## Calculated maximum gap near the Fermi level, maximum atomic spin moment and substitution energy for gallium-doped crystals

Listed below are the maximum gap near the Fermi level, maximum atomic spin moment and substitution energy of 11 gallium-doped crystals. All values were calculated with PBEsol using VASP.

| crystal | crystal structure | defect | max. gap near the Fermi level (eV) | max. spin moment of an atom (μB) | substitution energy (eV) |
|---|---|---|---|---|---|
| SiO2 | P3_121 | Ga-doped, cell of 27 atoms | 5.188 | 0.15 | 5.76 |
| BaAl2Si2O8 | P-3 | Ga-doped, cell of 39 atoms | 4.718 | 0.36 | 6.14 |
| Na2MgC2O6 | R-3 | Ga-doped, cell of 44 atoms | 4.366 | 0.12 | 3.15 |
| KAlGeO4 | P31c | Ga-doped, cell of 42 atoms | 3.718 | 0.15 | 2.32 |
| Mg2SiSnO6 | R3 | Ga-doped, cell of 40 atoms | 3.393 | 0.06 | 4.76 |
| Mg3MoN4 | Pmn2_1 | Ga-doped, cell of 32 atoms | 2.852 | 0.17 | 2.32 |
| Zr3Ge3N8 | C2 | Ga-doped, cell of 28 atoms | 1.582 | 0.12 | 0.60 |
| MgSnO2 | P2_1/m | Ga-doped, cell of 32 atoms | 0.514 | 0.23 | 0.73 |
| Ti2MnNiO6 | R3 | Ga-doped, cell of 40 atoms | 0.501 | 4.19 | 3.84 |
| GeNi2O4 | spinel | Ga-doped, cell of 28 atoms | 0.321 | 1.49 | -0.16 |
| MnMoO4 | P2/c | Ga-doped, cell of 24 atoms | 0.249 | 4.06 | -0.16 |

The substitution energy mostly increases along with the maximum gap near the Fermi level. Ga-doped KAlGeO4 does not follow this tendency. Compared with Ga-doped Ti2MnNiO6, it has the larger maximum gap near the Fermi level (3.718 eV against 0.501 eV), but the lower substitution energy (2.32 eV against 3.84 eV). The mean substitution energy is 5.55 eV for the 3 crystals that contain silicon and 1.58 eV for all others in the table.

Only neutral defects are considered, and the pure elements serve as the source and sink of the exchanged atoms.